## Mean nearest-neighbour distance, density and formation energy of crystals of space group P-3m1

Calculations with PBE+D3(BJ) in VASP give the mean nearest-neighbour distance, density and formation energy of the 10 crystals of space group P-3m1 shown in the table. The mean atomic mass is not a result of the calculations. It follows directly from the chemical formula.

| crystal | mean nearest-neighbour distance (Å) | density (g/cm³) | mean atomic mass (u) | formation energy (eV/atom) |
|---|---|---|---|---|
| Al2SnPbO6 | 1.941 | 6.45 | 48 | -2.0116 |
| HfSb2H2O6 | 1.831 | 5.12 | 47 | -1.4172 |
| LiZr3Se6 | 2.669 | 5.66 | 75 | -1.3839 |
| Sc3TeSe2 | 2.688 | 4.98 | 70 | -1.3519 |
| VWS4 | 2.373 | 5.94 | 61 | -0.9687 |
| TiPt2S6 | 2.401 | 6.49 | 70 | -0.7629 |
| Sn3Se2S4 | 2.632 | 5.04 | 71 | -0.4667 |
| TiPb2Se2S4 | 2.648 | 6.14 | 83 | -0.4361 |
| PtSnSe4 | 2.631 | 7.73 | 105 | -0.3636 |
| GaTlSeS | 2.539 | 6.22 | 96 | -0.3408 |

Crystals with a higher mean atomic mass tend to have a higher formation energy as well. The trend does not hold for every pair. LiZr3Se6 has the higher mean atomic mass (75 u against 70 u), yet its formation energy is lower than that of TiPt2S6 (-1.3839 eV/atom against -0.7629 eV/atom). Sc3TeSe2 and Sn3Se2S4 have nearly the same mean atomic mass, 70 u and 71 u, but clearly different formation energies: -1.3519 eV/atom and -0.4667 eV/atom. Split the table into the 5 crystals that contain sulfur and the rest. The mean formation energy is -0.5950 eV/atom for the first group and -1.3056 eV/atom for the second.